Table of shear modulus and transverse speed of sound for crystals of space group Pm-3m that contain nitrogen

We calculated the shear modulus and transverse speed of sound of 10 crystals of space group Pm-3m that contain nitrogen with PET-MAD-S 1.6 as implemented in UPET 0.3.1, and the values are collected in the table.

```
crystal,shear modulus (GPa),transverse speed of sound (km/s)
Ti4C3N,182,6.041
Sc4CN3,148,5.949
ZrHf3N4,129,3.273
ScIn3N4,113,3.868
ThY3N4,106,3.762
Th3YN4,82,2.785
Sc3AgN,69,3.695
Sr3SbN,38,2.828
Sr3BiN,37,2.540
V4N,9,1.243
```

On the whole, the transverse speed of sound and the shear modulus rose together: crystals whose transverse speed of sound was higher mostly also had a higher shear modulus. Compared with ZrHf3N4, ThY3N4 had a higher transverse speed of sound (3.762 km/s against 3.273 km/s) but a lower shear modulus (106 GPa against 129 GPa), contrary to the trend. A mean transverse speed of sound of 4.504 km/s was found for the 3 crystals that contain scandium, against 3.210 km/s for the others. The transverse speed of sound was highest for Ti4C3N (6.041 km/s) and lowest for V4N (1.243 km/s).